**Calculated minimum direct gap, mean nearest-neighbour distance and refractive index of crystals of three elements**

Here we look at 10 crystals of three elements. For each one, the minimum direct gap, mean nearest-neighbour distance and refractive index were calculated with r2SCAN, using the unnamed code.

| crystal | structure | minimum direct gap (eV) | mean nearest-neighbour distance (Å) | long-wavelength refractive index |
|---|---|---|---|---|
| Sr3Ta2O8 | R-3m | 4.89 | 1.987 | 1.83 |
| ScTaO4 | Cmc2_1 | 4.16 | 1.951 | 2.13 |
| HfSnO4 | Pmma | 3.69 | 1.973 | 1.68 |
| HfSnO4 | Cm | 3.58 | 1.989 | 1.93 |
| GeSnO4 | P2/c | 2.43 | 1.904 | 2.05 |
| KMgP | P4/nmm | 2.35 | 2.889 | 2.31 |
| Ba2PbO4 | I4/mmm | 2.24 | 2.275 | 2.15 |
| AgBiO2 | P6_3/mmc | 1.96 | 2.142 | 2.45 |
| BaCu2O2 | I4_1/amd | 1.58 | 1.986 | 2.35 |
| AlCuSe2 | P6_3/mmc | 1.53 | 2.327 | 2.62 |

The minimum direct gap and the refractive index tend to move in opposite directions in this table, although not without exception. Compare ScTaO4 with HfSnO4 (Cm). Although ScTaO4 has the larger minimum direct gap of the two (4.16 eV and 3.58 eV), its refractive index of 2.13 is higher than the 1.93 of HfSnO4 (Cm). The minimum direct gap ranges from 1.53 eV for AlCuSe2 up to 4.89 eV for Sr3Ta2O8.